All of the numbers in the following table come from calculations with PBE, run in the unnamed code. They give the density of states near the Fermi level and volume per atom of 8 crystals of space group P-6m2.

```
crystal  DOS within 0.2 eV of the Fermi level (states/eV per atom)  volume per atom (Å³)
Ge2PbC                                                       0.141                21.724
ZnPd4Pb                                                      0.396                16.778
ZnSnO2                                                       0.193                15.824
Pt4SiGe                                                      0.442                15.594
Pd4SiGe                                                      0.510                14.881
Ir4SiGe                                                      0.511                14.314
Ni2BrN                                                       1.035                12.803
Ni4SiGe                                                      0.606                11.486
```

In most cases, the crystal with the larger volume per atom of a pair is also the one whose density of states near the Fermi level is lower, so one property tends to fall as the other rises. Not every pair follows the trend, however. ZnPd4Pb has a larger volume per atom than ZnSnO2, with 16.778 Å³ compared with 15.824 Å³, but its density of states near the Fermi level of 0.396 states/eV per atom is higher than the 0.193 states/eV per atom of ZnSnO2.